**Calculated maximum atomic spin moment, density of states near the Fermi level and degree of spin polarisation near the Fermi level for crystals of four elements**

Below are the maximum atomic spin moment, density of states near the Fermi level and degree of spin polarisation near the Fermi level for 8 crystals of four elements, calculated with PBE as implemented in GPAW. The geometries used here come from an earlier relaxation with PBEsol.

| crystal | max. spin moment of an atom (μB) | DOS within 0.2 eV of the Fermi level (states/eV per atom) | degree of spin polarisation (%) |
|---|---|---|---|
| HfTiCr2N4 (P2/m) | 2.17 | 0.241 | 75 |
| CrPb2TeSe2 (P3m1) | 2.90 | 0.309 | 1 |
| TiAlBi2O6 (Amm2) | 0.31 | 0.366 | 41 |
| Ba2CoMoO6 (P4/mmm) | 2.32 | 0.372 | 59 |
| TiCr2MoN4 (P2/m) | 2.25 | 0.495 | 20 |
| AlCoCu4Ag2 (Pmm2) | 1.47 | 0.703 | 59 |
| CaMnFeBi2 (I-4m2) | 2.81 | 0.756 | 19 |
| FeCo3Cu3W (P-4m2) | 2.75 | 0.958 | 35 |

Crystals with a higher degree of spin polarisation near the Fermi level tend to have a smaller maximum atomic spin moment, though the trend is not strict. This does not hold for HfTiCr2N4 and TiAlBi2O6: the degree of spin polarisation near the Fermi level of HfTiCr2N4 is higher (75 % compared with 41 %), but its maximum atomic spin moment is larger, 2.17 μB against 0.31 μB.